Calculated minimum direct gap and electron affinity of films with (11-20) faces

All minimum direct gap and electron affinity values in the following table come from PBE+D3(BJ) calculations in SIESTA. The table covers 15 films with (11-20) faces. For the structures themselves I relied on a prior relaxation with PBE.

| crystal | crystal structure | film | minimum direct gap (eV) | electron affinity (eV) |
|---|---|---|---|---|
| Mg5Se2S3(11-20) | R3m | 6.2 Å | 2.99 | 2.93 |
| ZnS(11-20) | R3m | 7.7 Å | 2.94 | 3.13 |
| LaAgO2(11-20) | P6_3/mmc | 3.8 Å | 2.94 | 1.59 |
| Zn2SeS(11-20) | P3m1 | 7.9 Å | 2.63 | 3.48 |
| Cd5Se2S3(11-20) | R3m | 4.3 Å | 2.27 | 3.55 |
| Zn4CdTeS4(11-20) | R3m | 6.0 Å | 2.13 | 3.52 |
| AlIn4As3P2(11-20) | R3m | 4.2 Å | 1.98 | 3.37 |
| BeCdTeSe(11-20) | P3m1 | 12.5 Å | 1.72 | 3.78 |
| MgHgTeSe(11-20) | R3m | 11.2 Å | 1.35 | 3.84 |
| LiInTe2(11-20) | P3m1 | 6.9 Å | 1.27 | 4.12 |
| Al3GaAs3P(11-20) | R3m | 10.0 Å | 1.23 | 4.31 |
| AlGaCu2O4(11-20) | P-3m1 | 5.9 Å | 1.08 | 3.92 |
| In4SbAs3(11-20) | P3m1 | 8.9 Å | 1.02 | 3.85 |
| SrMg2N2(11-20) | P-3m1 | 3.6 Å | 0.68 | 1.87 |
| Al2Ga3As5(11-20) | R3m | 6.1 Å | 0.53 | 4.70 |

Of all entries, Al2Ga3As5(11-20) has the largest electron affinity, at 4.70 eV, and LaAgO2(11-20) the smallest, at 1.59 eV. A larger electron affinity tends to come with a smaller minimum direct gap here, although the pattern is not strict. Compare Cd5Se2S3(11-20) with SrMg2N2(11-20): with electron affinity values of 3.55 eV and 1.87 eV, the electron affinity of Cd5Se2S3(11-20) is larger. Its minimum direct gap, however, is larger, at 2.27 eV against 0.68 eV. I split the table into the 3 crystals that contain gallium and the remaining ones. Their mean electron affinities are 4.31 eV and 3.25 eV.